Each row of the table is one of 7 crystals of space group Pmmm that contain platinum, and the columns give its lattice parameter a, bulk modulus, shear modulus and minimum optical phonon frequency. The numbers were calculated in LAMMPS with EAM.

| crystal | a (Å) | bulk modulus (GPa) | shear modulus (GPa) | min. optical phonon at Γ (cm⁻¹) |
|---|---|---|---|---|
| Fe5Ni4Pt | 2.5306 | 148.70 | 48.9 | 27.44 |
| Al7Pt | 2.8068 | 84.76 | 36.4 | 62.30 |
| FeNiPdPt | 3.5649 | 193.94 | 52.2 | 117.48 |
| CoNiPdPt | 3.5881 | 209.51 | 59.5 | 120.95 |
| Fe11NiPt4 | 3.6283 | 161.35 | 33.8 | 57.02 |
| Fe3Ni7PdPt | 3.6772 | 162.02 | 53.5 | 84.01 |
| Fe2CoNi2Pt3 | 3.7115 | 193.49 | 46.2 | 82.43 |

As a rule, the bulk modulus is higher where the minimum optical phonon frequency is higher. This is a tendency, not a strict law. Compare Al7Pt with Fe5Ni4Pt. Although Al7Pt has the higher minimum optical phonon frequency (62.30 cm⁻¹, against 27.44 cm⁻¹), its bulk modulus of 84.76 GPa is lower than the 148.70 GPa of Fe5Ni4Pt. The mean minimum optical phonon frequency is 107.48 cm⁻¹ among the 3 crystals that contain palladium and 57.30 cm⁻¹ among the others. The highest minimum optical phonon frequency here is that of CoNiPdPt, 120.95 cm⁻¹, and the lowest is that of Fe5Ni4Pt, 27.44 cm⁻¹.